Films that contain nitrogen: minimum direct gap, electron affinity and ionisation energy

We consider 7 films that contain nitrogen. Their minimum direct gap, electron affinity and ionisation energy, given in the table, are results of PBE+D3 calculations carried out in CP2K 2026.2. The geometries were not optimized anew: they had been relaxed beforehand with PBE.

```
crystal         crystal structure    film  minimum direct gap (eV)  electron affinity (eV)  ionisation energy (eV)
Ge3N4(0001)                P6_3/m   6.2 Å                    0.994                    5.17                   6.165
AlN(110)              zinc blende  12.4 Å                    2.915                    2.94                   5.716
GaAl3N4(11-20)               P3m1   7.9 Å                    2.385                    3.32                   5.704
InN(11-20)               wurtzite   7.2 Å                    0.624                    4.84                   5.380
In2PN(11-20)                 P3m1   5.8 Å                    0.639                    4.70                   5.264
GaInAsN(11-20)                R3m   3.7 Å                    1.515                    3.84                   5.103
Ca2NF(11-20)                 R-3m   7.1 Å                    1.020                    1.87                   2.857
```

In most cases, the crystals whose electron affinity is larger are those whose minimum direct gap is smaller. The tendency does not hold in every case. Compare GaAl3N4(11-20) and Ca2NF(11-20): the former has the larger electron affinity (3.32 eV against 1.87 eV), but its minimum direct gap is larger (2.385 eV against 1.020 eV). The largest minimum direct gap in the table belongs to AlN(110) (2.915 eV), the smallest to InN(11-20) (0.624 eV). Averaged over the 3 crystals that contain indium, the minimum direct gap is 0.926 eV. For the remaining crystals the mean is 1.829 eV.